Below are 13 crystals with the rock-salt structure. For each one the table gives the band gap and density, as calculated with PBE0 in VASP.

| crystal | band gap (eV) | density (g/cm³) |
|---|---|---|
| MoSe | 0.00 | 8.53 |
| SnO | 1.75 | 6.85 |
| EuS | 1.23 | 5.78 |
| SrO | 5.49 | 5.01 |
| BaTe | 2.98 | 4.99 |
| BaS | 3.74 | 4.24 |
| NaI | 5.34 | 3.68 |
| CsH | 3.96 | 3.43 |
| RbBr | 6.17 | 3.28 |
| NaF | 9.20 | 2.79 |
| KBr | 6.28 | 2.67 |
| KCl | 7.18 | 1.95 |
| AlCl | 2.05 | 1.80 |

At the top end of the density range sits MoSe with 8.53 g/cm³, and at the bottom end sits AlCl with 1.80 g/cm³. A higher density mostly comes with a smaller band gap in this table, though not in every case. Exceptions exist. For SrO, the density is 5.01 g/cm³ and the band gap 5.49 eV, for AlCl they are 1.80 g/cm³ and 2.05 eV, so the density of SrO is higher while its band gap is larger.